Calculated shear modulus, bulk modulus and lattice parameter a for crystals of space group Fm-3m that contain oxygen

What follows is a table of 6 crystals of space group Fm-3m that contain oxygen with their shear modulus, bulk modulus and lattice parameter a. None of the values is measured. All were calculated at the SevenNet-l3i5+D3(BJ) level using SevenNet.

| crystal | shear modulus (GPa) | bulk modulus (GPa) | a (Å) |
|---|---|---|---|
| Ba2SnPbO6 | 76.5 | 131.2 | 8.499 |
| Na6AgAuO2 | 20.6 | 34.7 | 9.179 |
| SrHf2PbO6 | 92.2 | 169.8 | 8.255 |
| Ba2TiPbO6 | 79.5 | 141.8 | 8.332 |
| Ba2TaGaO6 | 85.5 | 157.0 | 8.104 |
| HfTiPb2O6 | 77.4 | 174.9 | 8.071 |

The lattice parameter a spans from 8.071 Å for HfTiPb2O6 up to 9.179 Å for Na6AgAuO2. The lattice parameter a and the bulk modulus tend to run against each other. Where the lattice parameter a is larger, the bulk modulus is mostly lower. SrHf2PbO6 does not fit this tendency: its lattice parameter a is larger than that of Ba2TaGaO6 (8.255 Å against 8.104 Å), yet its bulk modulus is higher (169.8 GPa against 157.0 GPa).